**Table of transverse speed of sound and Young's modulus across crystals of four elements**

For 8 crystals of four elements we calculated the transverse speed of sound and Young's modulus with PET-OMAD-S, using UPET. The results are collected in the table below.

| crystal | transverse speed of sound (km/s) | Young's modulus (GPa) |
|---|---|---|
| Sr3Ca3Zn2Au2 (Amm2) | 1.635 | 35.74 |
| Ga2Tl2Te3Se (Cmmm) | 1.377 | 35.75 |
| Cu2BiSbS4 (Pmn2_1) | 2.070 | 66.29 |
| Zn4SiSn3P8 (C2) | 3.006 | 100.01 |
| ScNbVMo (Pm) | 2.295 | 104.19 |
| TaNbMo2As8 (P1) | 3.041 | 199.81 |
| CaMgSi2O6 (R-3) | 5.235 | 218.79 |
| ZrMoCN (R3m) | 4.250 | 366.71 |

The table shows a positive tendency between Young's modulus and transverse speed of sound. A higher Young's modulus mostly comes with a higher transverse speed of sound. When Ga2Tl2Te3Se and Sr3Ca3Zn2Au2 are compared, the tendency is reversed: Ga2Tl2Te3Se has the higher Young's modulus, 35.75 GPa against 35.74 GPa, yet its transverse speed of sound is lower, 1.377 km/s against 1.635 km/s. The highest transverse speed of sound in the table belongs to CaMgSi2O6, and the lowest transverse speed of sound belongs to Ga2Tl2Te3Se.